Point defects in crystals that contain platinum: distance to the site's neighbours and change in volume per atom

This table lists the distance to the site's neighbours and change in volume per atom of 14 point defects in crystals that contain platinum. The values were calculated with EAM in LAMMPS.

```
crystal	crystal structure	defect	mean distance to neighbours (Å)	change in volume (%)
TiPt3	Cmmm	12.5% Zr, −0.5% biaxial strain in the (110) plane	2.85	1.6
FeNiPdPt	Pmmm	12.5% Al	2.66	0.6
Fe2NiPt	P4/mmm	12.5% Co	2.55	0.2
Ni6Pt	R-3m	4.17% Pd	2.55	1.3
Al2Pt	antifluorite	Co-doped, cell of 24 atoms	2.49	-0.5
PdPt	P4/mmm	6.25% Fe, −0.75% biaxial strain in the (001) plane	2.72	-0.7
Fe3Ni4Pd4Pt	Pm	25% Ag	2.69	1.6
Ni7Pt	Fm-3m	Al-doped, cell of 32 atoms	2.55	1.3
PdPt4	C2/m	3.57% Ni, +0.5% biaxial strain in the (001) plane	2.72	-0.6
Co3Cu3Pt2	P-4m2	25% Ag	2.60	2.3
Co2Ni9Pt	P4/mmm	11.1% Cu	2.51	0.6
CuPt	P3m1	8.33% Co	2.61	-0.1
Fe5CoNi2Pt2	Pmm2	10% Cu	2.58	0.0
PtMo3	Pm-3n	Ni-doped, cell of 32 atoms	2.79	-0.6
```

The change in volume per atom does not show a clear connection to the distance to the site's neighbours here. The 7 crystals that contain nickel have a mean distance to the site's neighbours of 2.58 Å. The other crystals have a mean distance to the site's neighbours of 2.68 Å.